Below are the minimum direct gap, ionisation energy and electron affinity of 11 films with (110) faces, obtained from LDA calculations in GPAW. Structural relaxation preceded these calculations and used r2SCAN.

```
crystal,crystal structure,film,minimum direct gap (eV),ionisation energy (eV),electron affinity (eV)
HfSnS4(110),Imma,5.2 Å,1.087,6.05,5.07
InAs(110),zinc blende,17.2 Å,0.326,4.93,4.60
HgSe(110),zinc blende,4.3 Å,1.067,5.58,4.52
GaSb(110),zinc blende,13.0 Å,0.563,4.70,4.34
SiO2(110),rutile,11.9 Å,4.029,8.25,4.22
ZnS(110),zinc blende,15.4 Å,2.161,6.27,4.11
InSb(110),zinc blende,11.6 Å,0.536,4.61,4.10
SnPbTe2(110),P4/mmm,6.4 Å,0.798,4.51,3.71
SnC(110),zinc blende,"9.0 Å, H-capped",1.794,4.65,2.91
NaHS(110),P2_1/m,8.7 Å,3.053,5.21,2.25
RbBr(110),rock salt,14.9 Å,3.498,5.64,2.14
```

The smallest minimum direct gap, 0.326 eV, belongs to InAs(110), and the largest, 4.029 eV, to SiO2(110). Crystals with a larger minimum direct gap tend to have a higher ionisation energy as well. The trend does not hold for SnPbTe2(110) relative to InAs(110). The minimum direct gap is larger for SnPbTe2(110) (0.798 eV) than for InAs(110) (0.326 eV), while the ionisation energy is lower for SnPbTe2(110) (4.51 eV) than for InAs(110) (4.93 eV). Comparing NaHS(110) with HfSnS4(110) gives a further deviation, since NaHS(110) combines the larger minimum direct gap (3.053 eV, against 1.087 eV for HfSnS4(110)) with the lower ionisation energy (5.21 eV, against 6.05 eV).